Films with (010) faces: calculated electron affinity and minimum direct gap

The table below lists the electron affinity and minimum direct gap of 12 films with (010) faces, all calculated with PBE0@PBE in GPAW. The calculations were done on structures relaxed beforehand with a separate method, r2SCAN.

| crystal | crystal structure | film | electron affinity (eV) | minimum direct gap (eV) |
|---|---|---|---|---|
| Ta2O5(010) | Cmmm | 6.5 Å | 2.8 | 5.455 |
| Nb2O5(010) | Pmmn | 19.3 Å | 3.5 | 4.627 |
| Zn2BeSeS2(010) | Imm2 | 16.7 Å | 2.5 | 4.423 |
| AlGa4InN6(010) | Cm | 9.8 Å | 3.6 | 3.584 |
| AlIn2AsP2(010) | Cm | 10.3 Å | 3.6 | 2.680 |
| ZnCd2Te2Se(010) | Imm2 | 6.6 Å | 3.5 | 2.580 |
| Al4GaSb5(010) | Imm2 | 10.9 Å | 3.6 | 2.423 |
| AlGaInAs3(010) | Imm2 | 10.3 Å | 3.6 | 2.352 |
| SiGe5(010) | Imm2 | 12.1 Å, H-capped | 2.9 | 2.164 |
| AlGaIn2P4(010) | Cm | 6.1 Å | 4.2 | 2.048 |
| HgP4(010) | P2_1/c | 7.8 Å | 3.9 | 1.833 |
| Ge6TeSe5(010) | Cm | 17.8 Å | 3.8 | 1.581 |

As a rule, though not without exceptions, a larger electron affinity goes together with a smaller minimum direct gap in this table. One exception is AlGa4InN6(010) compared with SiGe5(010). Its electron affinity of 3.6 eV exceeds the 2.9 eV of SiGe5(010), while its minimum direct gap of 3.584 eV is larger than the 2.164 eV of SiGe5(010). The electron affinity ranges from 2.5 eV for Zn2BeSeS2(010) up to 4.2 eV for AlGaIn2P4(010). Among the crystals, 3 contain phosphorus. Their mean electron affinity is 3.9 eV, against 3.3 eV for the others.